**Maximum gap near the Fermi level and maximum shift of a host atom of point defects in crystals that contain selenium**

This table lists the maximum gap near the Fermi level and maximum shift of a host atom of 16 point defects in crystals that contain selenium. The values were calculated with PBEsol in GPAW.

```
crystal      crystal structure                                                             defect  max. gap near the Fermi level (eV)  max. shift of a host atom (Å)
AlHSe2                    Pnma                         Se vacancy (3-fold site), cell of 31 atoms                                 2.2                           1.98
Ga2TeSe                      –        Ga vacancy (next to 1 Ga and 3 Se), sheet, cell of 35 atoms                                 0.6                           1.75
GeSn2Se6                     –                                Sn vacancy, sheet, cell of 26 atoms                                 0.4                           1.13
Bi2SeO2                 I4/mmm                                   O interstitial, cell of 26 atoms                                 0.3                           0.62
Mn2SeS                    R-3m                                       Se vacancy, cell of 27 atoms                                 0.5                           0.42
Cd3Te2Se                    Pm                         Cd vacancy (site 6 of 6), cell of 23 atoms                                 0.7                           0.29
ZnCdTeSe                  P3m1                                       Cd vacancy, cell of 35 atoms                                 0.9                           0.24
Al2Se3                      Cc                                  He interstitial, cell of 31 atoms                                 1.8                           0.22
BiSb3Te3Se3                  –        Se vacancy (next to 2 Bi and 4 Sb), sheet, cell of 19 atoms                                 0.3                           0.21
Zn2InCuSe4               I-42m                                       In vacancy, cell of 31 atoms                                 0.5                           0.21
Pb4TeSeS2                 C2/m                                       Te vacancy, cell of 31 atoms                                 0.2                           0.18
ZnCdSe2                  P-4m2                                Zn-on-Cd antisite, cell of 32 atoms                                 0.7                           0.15
WMo2Se6                      –  Mo-on-Se antisite (next to 2 Mo and 1 W), sheet, cell of 27 atoms                                 0.4                           0.13
Zn3BeSeS3                 P3m1                   Se-on-S antisite (site 2 of 3), cell of 32 atoms                                 2.0                           0.11
WSeS                         –                                 S vacancy, sheet, cell of 35 atoms                                 1.3                           0.09
LaTlSe2                   R-3m                                Se-on-Tl antisite, cell of 28 atoms                                 1.0                           0.03
```

Of all crystals in the table, the Se vacancy in AlHSe2 has the largest maximum shift of a host atom, at 1.98 Å. The Se-on-Tl antisite in LaTlSe2 has the smallest maximum shift of a host atom, at 0.03 Å. There is no obvious pattern linking the maximum shift of a host atom to the maximum gap near the Fermi level in these data.